The density and volume per atom of crystals of three elements

For 11 crystals of three elements we have calculated the density and volume per atom with PBEsol, using the unnamed plane-wave code, and the results are collected in the following table.

\begin{tabular}{lrrr}
\hline
crystal & structure & density (g/cm³) & volume per atom (Å³) \\
\hline
Li3W4O12 & Im-3m & 6.95 & 11.93 \\
Co3PtRh2 & Cm & 12.81 & 12.48 \\
Cd5HgO6 & C2/m & 9.06 & 13.12 \\
Ti3Mo3Si4 & Amm2 & 6.29 & 14.35 \\
CaCo2Si2 & I4/mmm & 4.90 & 14.51 \\
MgCd4O5 & Cm & 6.07 & 15.15 \\
LaZn3Si2 & P6/mmm & 6.14 & 17.63 \\
GaInP2 & P-4m2 & 4.52 & 22.66 \\
BaZrS3 & P6\_3/mmc & 4.43 & 24.33 \\
K4Br3Cl & Pm-3m & 2.63 & 34.06 \\
RbAuI3 & C2/m & 5.64 & 39.08 \\
\hline
\end{tabular}

The volume per atom tends to run against the density. Crystals whose density is higher mostly show a smaller volume per atom, though not in every case. One departure from the rule is found in LaZn3Si2, whose density of 6.14 g/cm³ is higher than the 4.90 g/cm³ of CaCo2Si2, while its volume per atom of 17.63 Å³ is larger than the 14.51 Å³ of CaCo2Si2.

Density is the mean atomic mass divided by the volume per atom. For LaZn3Si2 the volume per atom is larger than for CaCo2Si2, but the mean atomic mass is also larger, 65.2 u against 42.8 u, and by enough to make LaZn3Si2 the denser crystal. The highest density in the table belongs to Co3PtRh2 (12.81 g/cm³), the lowest to K4Br3Cl (2.63 g/cm³).